Calculated work function and density of states near the Fermi level for films that contain tin

Using VASP 6.6.1 with LDA, we computed the work function and density of states near the Fermi level of 10 films that contain tin. The table gives the values.

```
crystal         crystal structure                              film  work function (eV)  DOS within 0.2 eV of the Fermi level (states/eV per atom)
Ge2Sn2H(0001)                   –  14 Å, H-capped, H at the surface                 4.4                                                       0.02
LiMg2Sn(010)                   Cm                             8.1 Å                 3.8                                                       0.22
MoSnO4(100)                  Cmmm                             9.9 Å                 4.7                                                       0.56
AuSn(11-20)             NiAs type                             4.3 Å                 4.3                                                       0.43
CuSn(10-10)             NiAs type                             3.5 Å                 4.5                                                       0.50
RhSn(001)                   P2_13                            10.2 Å                 4.7                                                       0.52
Cu2AgSn(010)               P2_1/m                             4.3 Å                 4.8                                                       0.52
Ni3Sn2Sb2(001)               C2/m                             5.0 Å                 4.7                                                       0.59
CuPtSn2(10-10)              P-3m1                            14.2 Å                 4.6                                                       0.40
AgAuSn2(10-10)                  –            7 Å, Sn at the surface                 4.5                                                       0.55
```

The density of states near the Fermi level was highest for Ni3Sn2Sb2(001) (0.59 states/eV per atom) and lowest for Ge2Sn2H(0001) (0.02 states/eV per atom). Crystals with a higher density of states near the Fermi level mostly had a larger work function as well, though not in every case. Comparing MoSnO4(100) with Cu2AgSn(010) gave an exception. MoSnO4(100) had a higher density of states near the Fermi level, 0.56 states/eV per atom against 0.52 states/eV per atom, and still a work function that was smaller, 4.7 eV against 4.8 eV.